**Crystals of space group I-4m2: band gaps**

For 8 crystals of space group I-4m2 we have calculated the band gaps with B3PW91, using VASP 6.6.1, and the results are collected in the following table. The geometry of each crystal comes from an earlier relaxation with r2SCAN, which is a different method from the one used here. The mean atomic mass needs no calculation of this kind, since the formula determines it.

```json
[
  {"crystal": "AlIn4Sb5", "band gap (eV)": 0.685, "mean atomic mass (u)": 110},
  {"crystal": "In2CuAsTe2", "band gap (eV)": 0.766, "mean atomic mass (u)": 104},
  {"crystal": "In2CuAsSe2", "band gap (eV)": 0.594, "mean atomic mass (u)": 88},
  {"crystal": "AlIn4As5", "band gap (eV)": 0.965, "mean atomic mass (u)": 86},
  {"crystal": "AlIn4P5", "band gap (eV)": 2.115, "mean atomic mass (u)": 64},
  {"crystal": "SiGeSn2O8", "band gap (eV)": 3.831, "mean atomic mass (u)": 39},
  {"crystal": "Zr2SiGeO8", "band gap (eV)": 6.738, "mean atomic mass (u)": 34},
  {"crystal": "Ti2SiGeO8", "band gap (eV)": 4.611, "mean atomic mass (u)": 27}
]
```

The band gap spans a range from 0.594 eV for In2CuAsSe2 up to 6.738 eV for Zr2SiGeO8. As a broad tendency, the crystals with the higher mean atomic mass are those with the smaller band gap, but the tendency admits exceptions.

AlIn4Sb5 is an exception: its mean atomic mass is higher than that of In2CuAsSe2 (110 u against 88 u), yet its band gap is larger, 0.685 eV against 0.594 eV. Consider the series AlIn4P5 2.115 eV, AlIn4As5 0.965 eV, AlIn4Sb5 0.685 eV. One element is replaced by the next one down its group, and each time the band gap decreases. It is useful to split the table. The 5 crystals that contain indium average 1.025 eV in band gap, while the others average 5.060 eV.